Crystals that contain arsenic compared by mean nearest-neighbour distance, Young's modulus and density

We take 10 crystals that contain arsenic and compare their mean nearest-neighbour distance, Young's modulus and density, calculated with PET-OMat-S using UPET.

| crystal | structure | mean nearest-neighbour distance (Å) | Young's modulus (GPa) | density (g/cm³) |
|---|---|---|---|---|
| Al3Sb2As | Cc | 2.5608 | 79.43 | 3.976 |
| ZnCdAs4 | F222 | 2.5331 | 50.63 | 5.404 |
| Na4Co4As3P | Pmm2 | 2.5047 | 63.70 | 4.650 |
| Ga6As3P2N | P31m | 2.2452 | 113.62 | 4.880 |
| CoNiAs2 | Pnnm | 2.4156 | 147.61 | 7.906 |
| Cu2AuAsSe4 | P-42m | 2.4499 | 30.15 | 6.290 |
| Al6SbAs4P | Cm | 2.4607 | 95.87 | 3.531 |
| Hf2Ni8As3P | Amm2 | 2.3607 | 175.58 | 9.871 |
| Al2AsP | P-4m2 | 2.4177 | 107.14 | 2.996 |
| Al2In2SbAs2P | Cmmm | 2.7242 | 54.83 | 5.530 |

Looking at Young's modulus, the range runs from 30.15 GPa for Cu2AuAsSe4 up to 175.58 GPa for Hf2Ni8As3P. On the whole, the crystals with a higher Young's modulus are the ones with a smaller mean nearest-neighbour distance. The trend fails for Al3Sb2As and Cu2AuAsSe4. Al3Sb2As leads in Young's modulus, 79.43 GPa to 30.15 GPa, and yet its mean nearest-neighbour distance of 2.5608 Å is larger than the 2.4499 Å of Cu2AuAsSe4.